**Single layers that contain tellurium: calculated effective electron mass and band gap**

Each row of the table below is one of 6 single layers that contain tellurium. The columns give the effective electron mass and band gap, which we calculated with PBE in PySCF. All structures had been relaxed with PBEsol before we ran the calculations described here.

| crystal | electron mass (mₑ) | band gap (eV) |
|---|---|---|
| BiSbTe3 | 0.09 | 0.8 |
| AlGaTl2Te2Se2 | 0.17 | 0.8 |
| Pb4TeSeS2 | 0.17 | 1.2 |
| Ge4TeSeS2 | 0.18 | 1.0 |
| AlGaIn2Te2Se2 | 0.19 | 1.3 |
| W3MoTe8 | 0.46 | 1.2 |

The largest effective electron mass in the table belonged to W3MoTe8, with 0.46 mₑ, and the smallest to BiSbTe3, with 0.09 mₑ. When we sorted the crystals by band gap, the effective electron mass mostly rose along with it: where the band gap was larger, the effective electron mass was usually larger too. Not all crystals followed this. Compared with Ge4TeSeS2, Pb4TeSeS2 had a larger band gap, 1.2 eV against 1.0 eV, and still a smaller effective electron mass, 0.17 mₑ against 0.18 mₑ.